Here are 9 films with (100) faces with their minimum direct gap, ionisation energy and electron affinity. The values come from HSE06@PBE calculations run in GPAW. For the geometries, I used structures that had already been relaxed with PBEsol, a different method.

```
crystal         crystal structure                    film  minimum direct gap (eV)  ionisation energy (eV)  electron affinity (eV)
CaLi2GeO4(100)              I-42m                  12.8 Å                      5.3                    8.39                     3.1
ZrHfO4(100)                  Pmmn                   7.1 Å                      5.5                    7.01                     1.6
GaAlP2(100)                Pmn2_1                   5.8 Å                      2.2                    6.16                     4.3
Hf2SO3(100)                     –  10 Å, S at the surface                      2.6                    7.21                     4.6
MgSiO3(100)                  C2/m                   5.2 Å                      4.8                    7.74                     3.0
Li3SbO4(100)               I4/mmm                  10.4 Å                      3.6                    7.15                     3.7
BeO(100)                 P4_2/mnm                  11.5 Å                      7.4                    8.26                     0.9
Zn2TeSe(100)               Pmn2_1                   6.2 Å                      3.1                    6.19                     3.2
ZnCdO2(100)                Pmn2_1                  10.2 Å                      2.2                    7.17                     5.0
```

Broadly, the crystals with a larger electron affinity are the ones with a smaller minimum direct gap, though there are exceptions. CaLi2GeO4(100) and MgSiO3(100) go against it. The electron affinity of CaLi2GeO4(100) is larger than that of MgSiO3(100) (3.1 eV and 3.0 eV), but the minimum direct gap of CaLi2GeO4(100) is larger: 5.3 eV compared with 4.8 eV.